# Calculated electron affinity and band gap for films that contain phosphorus

Calculations with LAK in VASP gave the electron affinity and band gap listed here. The table holds 9 films that contain phosphorus. The crystal structures were relaxed beforehand with r2SCAN.

| crystal | crystal structure | film | electron affinity (eV) | band gap (eV) |
|---|---|---|---|---|
| P3N5(100) | Imm2 | 3.9 Å | 5.0 | 0.17 |
| GaP(110) | zinc blende | 5.8 Å | 4.8 | 0.94 |
| GaBP2(11-20) | R3m | 7.1 Å | 4.5 | 1.19 |
| B3P2N(100) | Imm2 | 6.0 Å | 4.4 | 1.46 |
| GaInP2(11-20) | P3m1 | 6.0 Å | 4.3 | 1.53 |
| Al2GaAs2P(11-20) | P3m1 | 7.9 Å | 3.9 | 1.74 |
| Ag3PS4(100) | Pmn2_1 | 15.1 Å | 3.6 | 2.28 |
| Al5SbAs2P2(010) | Imm2 | 4.0 Å | 3.4 | 1.73 |
| BaCd2P2(10-11) | P-3m1 | 3.4 Å | 2.4 | 1.61 |

Electron affinity and band gap tend to move in opposite directions. Where the electron affinity is larger, the band gap is usually smaller. Compare Al2GaAs2P(11-20) with BaCd2P2(10-11). Al2GaAs2P(11-20) has the larger electron affinity: 3.9 eV against 2.4 eV. Its band gap is larger, though: 1.74 eV against 1.61 eV. P3N5(100) has the largest electron affinity, at 5.0 eV. BaCd2P2(10-11) has the smallest, at 2.4 eV.